For 10 crystals of space group P3m1 that contain selenium, the Poisson's ratio, density of states near the Fermi level and bulk modulus were calculated with PBE+D3(BJ) in VASP and collected in the table below.

```
crystal   Poisson's ratio  DOS within 0.2 eV of the Fermi level (states/eV per atom)  bulk modulus (GPa)
ZrTeSe               0.20                                                       0.26                  33
Re2Se3S              0.22                                                       0.72                  47
Nb2SeS3              0.35                                                       0.88                  55
TiPtSe3S             0.24                                                       0.31                  50
HfTaSe3S             0.20                                                       0.42                  41
HfTiSe3S             0.20                                                       0.16                  38
Re2SeS3              0.25                                                       0.78                  50
HfTeSe               0.20                                                       0.22                  32
NbWTeSe3             0.27                                                       0.68                  49
Sn2SeS3              0.24                                                       0.36                  35
```

The crystals with the higher Poisson's ratio generally also had the higher bulk modulus. Not every crystal followed this tendency. Sn2SeS3, with a Poisson's ratio of 0.24, had a higher Poisson's ratio than HfTaSe3S (0.20), yet its bulk modulus of 35 GPa was lower than the 41 GPa of HfTaSe3S. A mean Poisson's ratio of 0.20 was found for the 3 crystals that contain hafnium, compared with 0.25 for the remainder.